The table below gives the volume per atom and density of 14 crystals that contain antimony. All values were calculated with PBE in VASP.

| crystal | volume per atom (Å³) | density (g/cm³) |
|---|---|---|
| Ta3SbO10 (Pmm2) | 12.80 | 7.643 |
| AlB3Sb2P2 (Pm) | 17.04 | 4.445 |
| InNi2BiSb2 (R3m) | 22.42 | 8.452 |
| Al6Sb2AsP3 (Pm) | 24.11 | 3.289 |
| PtSb2 (P-3m1) | 24.65 | 9.850 |
| Al6Sb3AsP2 (Cm) | 25.62 | 3.586 |
| Al2SbAs (Pca2_1) | 26.66 | 3.902 |
| Ga3Sb2As (P3m1) | 27.93 | 5.228 |
| Mg4AgBi2Sb3 (Pm) | 29.27 | 5.607 |
| AlIn3Sb2P2 (Amm2) | 29.58 | 4.751 |
| GaIn4Sb4P (Cm) | 32.98 | 5.272 |
| Si5GeSb8 (Pm) | 33.17 | 4.245 |
| BaCd2Sb2 (P-3m1) | 33.52 | 6.001 |
| GaIn7Sb7As (R3m) | 34.85 | 5.362 |

The largest volume per atom in the table belongs to GaIn7Sb7As, at 34.85 Å³. The smallest belongs to Ta3SbO10, at 12.80 Å³. Knowing the density of a crystal in this table tells little about its volume per atom. Density is the mean atomic mass divided by the volume per atom. With the mass in u and the volume in Å³, multiplying by 1.6605 gives the density in g/cm³. Averaged over the 3 crystals that contain gallium, the volume per atom is 31.92 Å³. The remaining crystals give a mean of 25.35 Å³.

Densities calculated with PBE are usually slightly too low, because the volumes come out slightly larger than measured.